Calculated formation energy and volume per atom of crystals of space group P31c that contain oxygen

Using VASP, the formation energy and volume per atom of 12 crystals of space group P31c that contain oxygen were calculated with PBE+U. The results are tabulated below. The mean atomic mass is not a calculated result. It follows directly from the chemical formula.

| crystal | formation energy (eV/atom) | volume per atom (Å³) | mean atomic mass (u) |
|---|---|---|---|
| Li2V3MnO8 | −2.44 | 10.8 | 25.0 |
| VMn3Ag2O8 | −1.64 | 12.1 | 40.0 |
| FeBi3O6 | −1.46 | 15.9 | 77.9 |
| V3Zn2O8 | −2.25 | 11.2 | 31.7 |
| Li2MgV3O8 | −2.58 | 10.5 | 22.8 |
| KFeGeO4 | −2.01 | 17.2 | 33.1 |
| CsVCuO4 | −1.93 | 19.3 | 44.5 |
| RbVCuO4 | −1.92 | 18.1 | 37.7 |
| V3MnAg2O8 | −1.87 | 13.2 | 39.4 |
| CsNiSiO4 | −2.14 | 17.0 | 40.5 |
| MnBi3O6 | −1.50 | 15.8 | 77.8 |
| Li2Mn3SbO8 | −2.12 | 10.9 | 30.6 |

Where the mean atomic mass is higher, the volume per atom is usually larger too. One exception is given by MnBi3O6 and RbVCuO4, with values of mean atomic mass of 77.8 u and 37.7 u and values of volume per atom of 15.8 Å³ and 18.1 Å³. Here the crystal with the higher mean atomic mass, MnBi3O6, has the smaller volume per atom. The mean volume per atom is 10.7 Å³ for the 3 crystals that contain lithium and 15.5 Å³ for all others.